# The density and bulk modulus of crystals that contain nitrogen

The table below lists the density and bulk modulus of 6 crystals that contain nitrogen, all calculated with PBE in VASP 6.6.1.

| crystal | structure | density (g/cm³) | bulk modulus (GPa) |
|---|---|---|---|
| V4CN3 | Cmmm | 6.1 | 304.4 |
| Sc2GaN3 | Immm | 5.1 | 195.9 |
| LaSc3N4 | Cmmm | 5.1 | 167.7 |
| ScTaN2O | Cmmm | 5.4 | 149.9 |
| Sc2PN | P4/mmm | 3.7 | 124.0 |
| Sn3N4 | I-43d | 6.4 | 81.4 |

Among these crystals, the highest bulk modulus belongs to V4CN3 (304.4 GPa) and the lowest bulk modulus to Sn3N4 (81.4 GPa). No clear relation between density and bulk modulus appears in this table.